Crystals of three elements: phonon-limited resistivity at 300 K, Drude plasma energy, product of resistivity and mean free path and electron mean free path at 300 K

Listed: phonon-limited resistivity at 300 K, Drude plasma energy, product of resistivity and mean free path and electron mean free path at 300 K of 13 crystals of three elements, computed with r2SCAN in the unnamed plane-wave code.

| crystal | resistivity from phonons at 300 K (μΩ cm) | Drude plasma energy (eV) | resistivity × mean free path (×10⁻¹⁶ Ω m²) | electron mean free path at 300 K (nm) |
|---|---|---|---|---|
| Lu2Y2O (P4/mmm) | 81.2 | 3.5 | 14.1 | 2 |
| HfMoSi (Fmmm) | 51.5 | 3.7 | 14.2 | 3 |
| ZrTiGe (P4/nmm) | 50.9 | 3.7 | 14.4 | 3 |
| SrAlSi (P-6m2) | 54.7 | 4.0 | 19.8 | 4 |
| Ti2InN (R3m) | 34.3 | 3.4 | 16.2 | 5 |
| Ti2InW (P4/mmm) | 33.3 | 3.7 | 14.9 | 5 |
| V3CN2 (Amm2) | 26.3 | 3.3 | 18.1 | 7 |
| Ti3C2N (I4/mmm) | 14.5 | 5.3 | 11.9 | 9 |
| BaRu2As2 (I4/mmm) | 29.1 | 3.0 | 27.0 | 10 |
| Al3RhRu2 (Cmmm) | 8.1 | 6.4 | 8.3 | 12 |
| In2Cu2Au (P3m1) | 8.2 | 6.9 | 12.2 | 15 |
| ZrHf2C3 (I4/mmm) | 16.2 | 3.3 | 31.0 | 22 |
| Al3NiRh2 (P4/mmm) | 9.9 | 5.0 | 12.6 | 24 |

ZrHf2C3 has the largest product of resistivity and mean free path in the table, at 31.0 ×10⁻¹⁶ Ω m². Al3RhRu2 has the smallest, at 8.3 ×10⁻¹⁶ Ω m². Where the Drude plasma energy is higher, the product of resistivity and mean free path is usually smaller. The trend is not followed by SrAlSi and Lu2Y2O. The Drude plasma energy of SrAlSi is higher (4.0 eV, against 3.5 eV for Lu2Y2O), while the product of resistivity and mean free path of SrAlSi, at 19.8 ×10⁻¹⁶ Ω m², is larger than the 14.1 ×10⁻¹⁶ Ω m² of Lu2Y2O.